For 11 crystals of three elements we calculated the mean nearest-neighbour distance and density with LDA in SIESTA 5.4.2, and the results are in the table below. The mean atomic mass is not a calculated result. It follows directly from the formula.

| crystal | mean nearest-neighbour distance (Å) | density (g/cm³) | mean atomic mass (u) |
|---|---|---|---|
| NbPtS4 (P2/m) | 2.4120 | 6.312 | 69.4 |
| MoSeS (P-3m1) | 2.4594 | 6.279 | 69.0 |
| Zr2CN (R-3m) | 2.2957 | 7.128 | 52.1 |
| VReS4 (P-6m2) | 2.3483 | 6.429 | 60.9 |
| Zr2Hf2N3 (R3m) | 2.2309 | 10.628 | 83.1 |
| AlCuW (Imma) | 2.5087 | 11.738 | 91.5 |
| Zn7SeS6 (Imm2) | 2.2968 | 4.562 | 52.1 |
| InAu6Sn (P4/mmm) | 2.9224 | 16.423 | 176.9 |
| TaAlTe4 (P-6m2) | 2.7792 | 7.680 | 119.7 |
| Sc2SeS2 (P-3m1) | 2.4250 | 3.015 | 46.6 |
| TaMoAs4 (Cm) | 2.5705 | 9.371 | 96.1 |

There is a rough trend that the density is higher where the mean atomic mass is higher. MoSeS and Zr2CN do not follow this. The mean atomic mass of MoSeS is higher (69.0 u versus 52.1 u), but its density of 6.279 g/cm³ is lower than the 7.128 g/cm³ of Zr2CN. MoSeS has the heavier atoms, yet it is still the less dense crystal. That comes down to volume: each atom in MoSeS takes up 18.2 Å³, while in Zr2CN it takes up 12.1 Å³. In terms of density, Sc2SeS2 sits at the low end with 3.015 g/cm³ and InAu6Sn at the high end with 16.423 g/cm³.